Maximum gap near the Fermi level and outward shift of the neighbours of point defects in crystals that contain aluminium

For 9 point defects in crystals that contain aluminium, maximum gap near the Fermi level and outward shift of the neighbours were calculated with PBE, using Quantum ESPRESSO 7.5. The results are collected below.

| crystal | crystal structure | defect | max. gap near the Fermi level (eV) | mean outward shift of neighbours (Å) |
|---|---|---|---|---|
| AlGa2As2P | I-4m2 | Al-on-P antisite, +2% biaxial strain in the (001) plane, cell of 30 atoms | 0.5 | 0.094 |
| Al2O3 | R-3c | O vacancy, cell of 39 atoms | 3.9 | -0.042 |
| YScAlN3 | P3m1 | N vacancy (next to 3 Sc and 3 Y), cell of 23 atoms | 0.4 | 0.049 |
| Al2Ga3P5 | R3m | Ga-on-Al antisite (site 2 of 2), cell of 30 atoms | 1.6 | 0.006 |
| AlGa2InO6 | Cm | In-on-Ga antisite (site 2 of 2), cell of 30 atoms | 2.0 | 0.147 |
| ZnAlInS4 | R3m | In-on-Zn antisite, cell of 28 atoms | 1.3 | 0.101 |
| AlAs | zinc blende | As-on-Al antisite, cell of 32 atoms | 0.5 | 0.142 |
| ScAlCS | Pmm2 | S vacancy, cell of 31 atoms | 0.5 | -0.023 |
| Sc3AlN4 | Pm-3m | N vacancy (next to 6 Sc), cell of 31 atoms | 0.6 | 0.060 |

At 3.9 eV, the maximum gap near the Fermi level of the O vacancy in Al2O3 is the largest in the table. At 0.4 eV, that of the N vacancy in YScAlN3 is the smallest. Maximum gap near the Fermi level and outward shift of the neighbours do not appear to be linked in any clear way here. A mean maximum gap near the Fermi level of 0.5 eV holds for the 3 crystals that contain scandium. The rest average 1.6 eV.